A table of maximum atomic spin moment, distance to the site's neighbours, maximum gap near the Fermi level and change in volume per atom for point defects in crystals that contain selenium

Here we look at 6 point defects in crystals that contain selenium. Their maximum atomic spin moment, distance to the site's neighbours, maximum gap near the Fermi level and change in volume per atom, as listed below, are results of calculations with r2SCAN+D3(BJ), performed in VASP.

```
crystal  crystal structure                      defect  max. spin moment of an atom (μB)  mean distance to neighbours (Å)  max. gap near the Fermi level (eV)  change in volume (%)
GaSe                 P-6m2   W-doped, cell of 32 atoms                             0.793                            2.442                                0.21                 -0.08
W2Se3S                P3m1  Bi-doped, cell of 24 atoms                             0.224                            2.693                                0.28                  5.46
Sn4SeS7               P3m1   P-doped, cell of 36 atoms                             0.303                            2.574                                0.61                 -0.37
ScAlSe3               P3m1  Sn-doped, cell of 35 atoms                             0.172                            2.701                                1.12                  2.19
SiSe2               P2_1/c                    6.25% Cl                             0.255                            2.632                                1.29                  2.03
W4Se5S3               P3m1  Bi-doped, cell of 36 atoms                             0.176                            2.872                                0.51                  1.41
```

Of the crystals in the table, Bi-doped W4Se5S3 has the largest distance to the site's neighbours, 2.872 Å, and W-doped GaSe has the smallest, 2.442 Å. Broadly speaking, the distance to the site's neighbours decreases as the maximum atomic spin moment increases in this set, so that a larger maximum atomic spin moment generally means a smaller distance to the site's neighbours. Not every crystal fits this picture. For Bi-doped W4Se5S3 the maximum atomic spin moment is 0.176 μB, which is larger than the 0.172 μB of Sn-doped ScAlSe3, but for Sn-doped ScAlSe3 the distance to the site's neighbours is 2.701 Å, and that of Bi-doped W4Se5S3, 2.872 Å, is larger.